### Table of outward shift of the neighbours and maximum gap near the Fermi level for point defects in crystals that contain germanium

Included here are 11 point defects in crystals that contain germanium, each with its outward shift of the neighbours and maximum gap near the Fermi level. The calculations were carried out in VASP 6.6.1 at the PBE level.

| crystal | crystal structure | defect | mean outward shift of neighbours (Å) | max. gap near the Fermi level (eV) |
|---|---|---|---|---|
| Ge2Sn4Te5Se | P3m1 | Sn vacancy (site 4 of 4), cell of 35 atoms | 0.04 | 0.4 |
| GePbO4 | Cmmm | O vacancy (4-fold site), cell of 23 atoms | -0.19 | 0.5 |
| Si7Ge3 | R3m | Si-on-Ge antisite (site 3 of 3), cell of 30 atoms | -0.04 | 0.6 |
| Si2Ge | C2/m | Si-on-Ge antisite, cell of 36 atoms | -0.04 | 0.6 |
| Si5Ge | P3m1 | Si vacancy (site 3 of 5), cell of 23 atoms | 0.41 | 0.7 |
| GeSn3O8 | Cmmm | Sn vacancy (site 1 of 2), cell of 23 atoms | 0.08 | 0.7 |
| GeSnO4 | I-4m2 | Sn-on-Ge antisite, cell of 30 atoms | 0.11 | 1.2 |
| Si3GeSn2N8 | Pm | N vacancy (site 7 of 8), cell of 27 atoms | 0.75 | 1.3 |
| Si2GeN4 | R3m | Ge vacancy (4-fold site), cell of 27 atoms | 0.14 | 2.2 |
| ZrHfGe2O8 | I-4 | Hf-on-Ge antisite (site 1 of 2), cell of 24 atoms | 0.17 | 4.0 |
| SiGeO4 | I-4 | Ge-on-Si antisite, cell of 30 atoms | 0.13 | 4.3 |

Sorting the table by maximum gap near the Fermi level shows that the outward shift of the neighbours is mostly larger where the maximum gap near the Fermi level is larger, though not in every case. The trend does not hold for the Ge-on-Si antisite in SiGeO4 and the Si vacancy in Si5Ge. Although the Ge-on-Si antisite in SiGeO4 has the larger maximum gap near the Fermi level of the two (4.3 eV versus 0.7 eV), its outward shift of the neighbours of 0.13 Å is smaller than that of the Si vacancy in Si5Ge (0.41 Å). Likewise, the Hf-on-Ge antisite in ZrHfGe2O8 has a larger maximum gap near the Fermi level than the N vacancy in Si3GeSn2N8 (4.0 eV versus 1.3 eV), whilst its outward shift of the neighbours is smaller (0.17 Å versus 0.75 Å). The N vacancy in Si3GeSn2N8 has the largest outward shift of the neighbours of all entries, at 0.75 Å. At the other end is the O vacancy in GePbO4, with -0.19 Å.